## Table of mean nearest-neighbour distance, work function, surface energy and density of states near the Fermi level for films that contain ruthenium

The table below lists the mean nearest-neighbour distance, work function, surface energy and density of states near the Fermi level of 6 films that contain ruthenium, all calculated with PBEsol in the unnamed code.

```
crystal          crystal structure    film  mean nearest-neighbour distance (Å)  work function (eV)  surface energy (J/m²)  DOS within 0.2 eV of the Fermi level (states/eV per atom)
RuO2(110)                   rutile  12.6 Å                                1.918                 5.4                  1.319                                                       0.65
RuB2(100)                     Pmmn  18.5 Å                                1.909                 5.1                  2.903                                                       0.25
Ni2PtRu3(100)                 Pmma   5.6 Å                                2.510                 5.0                  2.795                                                       1.60
Al4CoNiRu2(100)             I4/mmm  10.4 Å                                2.475                 4.9                  2.322                                                       0.66
CoIr2Ru(010)                    Cm   6.7 Å                                2.517                 4.8                  3.400                                                       1.59
TiAlCoRu(110)                F-43m  10.4 Å                                2.481                 4.6                  2.749                                                       0.56
```

Of all the entries, RuB2(100) shows the lowest density of states near the Fermi level and Ni2PtRu3(100) the highest, with values of 0.25 states/eV per atom and 1.60 states/eV per atom respectively. As a rule, though not without exceptions, the crystals whose mean nearest-neighbour distance is larger are also those whose density of states near the Fermi level is higher. Not every pair follows this rule. With 2.517 Å against 2.510 Å, CoIr2Ru(010) has a larger mean nearest-neighbour distance than Ni2PtRu3(100), but its density of states near the Fermi level is lower: 1.59 states/eV per atom compared with 1.60 states/eV per atom.